## Computed elastic constant C44 and Debye temperature of crystals of space group P6_3/mmc

For 12 crystals of space group P6_3/mmc, the elastic constant C44 and Debye temperature were calculated with MACE-MPA-0, using MACE, and are given in the following table.

| crystal | C44 (GPa) | elastic Debye temperature (K) |
|---|---|---|
| SrLiSn | 15.42 | 229.8 |
| GaRu2 | 24.47 | 273.7 |
| SrInSn | 26.97 | 209.8 |
| In2Cu2O5 | 27.15 | 291.1 |
| Ru3Ge | 41.25 | 321.9 |
| ThPd3 | 50.11 | 257.5 |
| ThHfPd6 | 53.75 | 287.0 |
| LaLuO3 | 58.30 | 354.7 |
| ThAl3 | 61.89 | 315.9 |
| MgHfSi | 93.31 | 370.6 |
| V3AlC2 | 149.81 | 753.2 |
| LuTaN2 | 197.74 | 554.4 |

Crystals with a higher Debye temperature tend to have a higher elastic constant C44 as well. The tendency does not hold for In2Cu2O5 and ThPd3. With a Debye temperature of 291.1 K, In2Cu2O5 exceeds ThPd3 (257.5 K), but the elastic constant C44 of In2Cu2O5, 27.15 GPa, is lower than that of ThPd3, 50.11 GPa. With respect to the elastic constant C44, the extremes are LuTaN2 at 197.74 GPa and SrLiSn at 15.42 GPa.